### Minimum direct gaps across a set of crystals that contain indium

The table below gives the minimum direct gaps of 16 crystals that contain indium, calculated with PBE in CP2K 2026.2. Keep in mind that the structures were not relaxed with the same method: the relaxation was done with PBEsol. Unlike the other columns, the mean atomic mass needs no calculation, since the formula alone fixes it.

| crystal | minimum direct gap (eV) | mean atomic mass (u) |
|---|---|---|
| YAl2InN4 (P2/m) | 1.52 | 39 |
| MgIn4CdO8 (F-43m) | 1.48 | 52 |
| AlIn5N6 (Cm) | 0.20 | 57 |
| YAl2Ga4InN8 (Pm) | 1.52 | 41 |
| Al2Ga5InN8 (I-4m2) | 1.80 | 39 |
| AlIn2Sb3 (I-4m2) | 0.29 | 104 |
| Ga5In2N7 (I-4m2) | 0.77 | 48 |
| Al2In3Sb5 (Imm2) | 0.42 | 101 |
| YScAl2In2N6 (P3m1) | 1.95 | 42 |
| Ca3In2As4 (Pnnm) | 0.22 | 72 |
| Al2GaInP4 (R3m) | 1.35 | 45 |
| Al4InBN6 (Cm) | 2.47 | 26 |
| AlInBN3 (Cm) | 1.81 | 32 |
| CsInSe3 (P2_1/c) | 1.40 | 97 |
| ScGa2InN4 (P-42m) | 1.89 | 44 |
| Al3InO6 (Cm) | 3.44 | 29 |

Compare mean atomic mass and minimum direct gap and you find that the higher the mean atomic mass, the smaller the minimum direct gap, in most but not all cases. ScGa2InN4 and YAl2InN4 run against this: ScGa2InN4 has the higher mean atomic mass (44 u against 39 u), yet its minimum direct gap is larger (1.89 eV against 1.52 eV). Another pair that goes against the trend is Al2In3Sb5 and AlIn5N6. The mean atomic mass of Al2In3Sb5 is higher, 101 u versus 57 u, but its minimum direct gap of 0.42 eV is larger than the 0.20 eV of AlIn5N6. A word of caution: whether all of these crystals can be made is not something these calculations reveal. Some exist only on paper.